Values of lattice parameter a and effective electron mass in crystals of space group P3m1 that contain sulfur

Here are 12 crystals of space group P3m1 that contain sulfur with their lattice parameter a and effective electron mass. The values were calculated with PBE+D3(BJ), using GPAW 26.7.0.

```
crystal     a (Å)  electron mass (mₑ)
In4TeSe2S    4.06                 0.1
GaIn3Se2S2   3.87                 0.1
Ga7InSe7S    3.79                 0.1
Sn2Se3S      3.79                 0.3
Sn3SeS5      3.69                 0.4
GeSnSeS3     3.58                 0.4
Al2In2Se3S   3.82                 0.4
W2Mo2SeS7    3.17                 0.6
WMo2SeS5     3.17                 0.6
ZrPtS4       3.59                 0.6
ZrHf2SeS5    3.63                 0.6
Al3Ga5S8     3.59                 0.7
```

With a lattice parameter a of 3.58 Å, GeSnSeS3 is very close to Al3Ga5S8 at 3.59 Å. Even so, the effective electron mass of GeSnSeS3 is 0.4 mₑ, clearly apart from the 0.7 mₑ of Al3Ga5S8. As a rough guide, the crystals whose lattice parameter a is larger are mostly the ones whose effective electron mass is smaller.

The tendency does not hold for ZrHf2SeS5 and GeSnSeS3. Although ZrHf2SeS5 has a larger lattice parameter a (3.63 Å against 3.58 Å), its effective electron mass (0.6 mₑ) is larger than that of GeSnSeS3 (0.4 mₑ). If you separate out the 4 crystals that contain indium, their mean lattice parameter a is 3.88 Å, compared with 3.53 Å for the rest.